Calculated elastic constant C11, mean nearest-neighbour distance and elastic constant C33 of crystals that contain lead

This table collects PBE results for the elastic constant C11, mean nearest-neighbour distance and elastic constant C33 of 10 crystals that contain lead. I performed the calculations with CP2K.

| crystal | C11 (GPa) | mean nearest-neighbour distance (Å) | C33 (GPa) |
|---|---|---|---|
| SiPbC2 (P6_3mc) | 277.4 | 1.9782 | 327 |
| LiPbN (P4_2/mmc) | 99.2 | 2.1616 | 111 |
| Ca2PbH6 (P-3m1) | 69.2 | 2.3710 | 69 |
| SiGe2Pb (P-4m2) | 92.1 | 2.5540 | 78 |
| LiPbP (P4_2/mmc) | 67.3 | 2.5609 | 50 |
| LiPbAs (P4_2/mmc) | 59.0 | 2.6469 | 38 |
| Pb2SeS (P3m1) | 47.8 | 2.9386 | 50 |
| CdPbTeS (R3m) | 75.3 | 2.9479 | 46 |
| SnPbSeS (R3m) | 81.1 | 2.9695 | 54 |
| HgPbSe2 (R-3m) | 68.1 | 2.9732 | 71 |

The elastic constant C11 ranges from 47.8 GPa for Pb2SeS to 277.4 GPa for SiPbC2. A higher elastic constant C11 mostly goes along with a higher elastic constant C33 in this set. An exception is found for CdPbTeS and HgPbSe2: the elastic constant C11 of CdPbTeS is higher (75.3 GPa against 68.1 GPa), yet its elastic constant C33 is lower (46 GPa against 71 GPa). The elastic constant C11 decreases monotonically in the series LiPbN 99.2 GPa, LiPbP 67.3 GPa, LiPbAs 59.0 GPa.